A look at bulk modulus and density in crystals that contain nickel

Here are 10 crystals that contain nickel, with their bulk modulus and density as calculated with SevenNet-0 using SevenNet.

\begin{tabular}{lrrr}
\hline
crystal & structure & bulk modulus (GPa) & density (g/cm³) \\
\hline
Ni3Pd2Pt3 & P4mm & 223.23 & 14.53 \\
Ni3Ag2PdSn2 & Pm & 121.31 & 9.80 \\
Fe2NiRu & R-3m & 177.01 & 9.59 \\
Ni2Pd2SiGe3 & Pm & 145.38 & 8.13 \\
Mn3Co2Ni & P-3m1 & 123.45 & 7.64 \\
Al6Ni3Rh2Ru & Pmm2 & 170.50 & 6.91 \\
Al2NiPd & P2\_1/m & 152.30 & 6.74 \\
Be2Fe2CoNiSi2 & P-4m2 & 194.63 & 6.44 \\
CoNiIrSi6 & P3m1 & 172.09 & 6.32 \\
FeNiF4 & Cmmm & 111.91 & 4.34 \\
\hline
\end{tabular}

Ni3Pd2Pt3 tops the list for density with 14.53 g/cm³, while FeNiF4 comes last with 4.34 g/cm³. No clear pattern links bulk modulus and density among these crystals.